### Data on lattice parameter a and band gap for crystals with the zinc-blende structure

Using Quantum ESPRESSO at the WC level, we calculated the lattice parameter a and band gap of 11 crystals with the zinc-blende structure. The table summarizes the results.

| crystal | a (Å) | band gap (eV) |
|---|---|---|
| HgS | 5.89 | 0.00 |
| TiN | 4.56 | 0.00 |
| SiC | 4.37 | 1.26 |
| AlSb | 6.16 | 1.13 |
| BeTe | 5.62 | 1.86 |
| HgTe | 6.54 | 0.00 |
| RuSi | 5.27 | 0.31 |
| HgO | 5.21 | 0.00 |
| GaAs | 5.66 | 0.35 |
| HgSe | 6.15 | 0.00 |
| SnC | 5.04 | 0.74 |

The lattice parameter a varies without a discernible dependence on the band gap. Averaged over the 4 crystals that contain mercury, the band gap is 0.00 eV. The remaining crystals average 0.81 eV. Compared with measurement, WC generally yields band gaps that are too small.